# Results for films that contain oxygen: mean nearest-neighbour distance, work function and maximum atomic spin moment

Below are mean nearest-neighbour distance, work function and maximum atomic spin moment for 13 films that contain oxygen. All numbers come from our own PBEsol calculations in Quantum ESPRESSO 7.5.

```
crystal            crystal structure                     film  mean nearest-neighbour distance (Å)  work function (eV)  max. spin moment of an atom (μB)
VSnO4(100)                      Cmmm                    9.7 Å                               1.9065               6.692                             0.816
CrO2(100)                   P4_2/mnm                    8.8 Å                               1.8238               5.980                             1.742
VO2(100)                      rutile                   11.3 Å                               1.8389               5.739                             0.913
Cu3SO2(101)                        –    8 Å, S at the surface                               1.9411               5.315                             0.291
TiVO4(010)                      Cmmm                   13.0 Å                               1.8634               5.315                             0.799
Ir3Ru3Se2O10(010)                  –  10 Å, Se at the surface                               1.9801               5.152                             0.134
YCrO4(001)                    I4_1/a                    5.6 Å                               1.7869               4.865                             0.721
MoO2(100)                   P4_2/mnm                   11.5 Å                               1.9394               4.450                             0.698
CoO(001)                           –  12 Å, Co at the surface                               2.0277               4.406                             2.494
MgCo3O4(100)                    C2/m                   14.3 Å                               1.9824               4.108                             2.446
MgNiO2(11-20)                   R-3m                    8.9 Å                               2.0203               3.996                             1.511
SrFe2O3(100)                    Cmmm                    5.8 Å                               1.9967               3.164                             3.020
BaSrCuO3(001)                      –  13 Å, Sr at the surface                               2.1543               2.330                             0.058
```

The maximum atomic spin moment is largest for SrFe2O3(100) (3.020 μB) and smallest for BaSrCuO3(001) (0.058 μB). The work function does not follow the maximum atomic spin moment in any clear way here.